The table below lists the work function, density of states near the Fermi level and surface energy of 6 films with (110) faces that contain boron, as calculated with PBE in SIESTA 5.4.2.

```
crystal       crystal structure   film  work function (eV)  DOS within 0.2 eV of the Fermi level (states/eV per atom)  surface energy (J/m²)
ReWB(110)                  Fmmm  6.1 Å                 4.0                                                      0.832                  3.399
FeCo3B2(110)               Fmm2  7.3 Å                 4.3                                                      0.903                  2.817
CoNiB(110)                 Fmmm  7.2 Å                 4.4                                                      1.009                  2.752
V2BC(110)                P4/mmm  4.2 Å                 4.4                                                      0.601                  1.848
ZnRuB4(110)                Pmm2  7.3 Å                 4.4                                                      0.261                  1.155
Pd2BC2(110)              I4/mmm  6.1 Å                 4.9                                                      0.470                  0.983
```

The highest surface energy in the table is found for ReWB(110), at 3.399 J/m², and the lowest surface energy for Pd2BC2(110), at 0.983 J/m². The work function and the surface energy are seen to move in opposite directions in most cases, so that crystals with a larger work function tend to show a lower surface energy.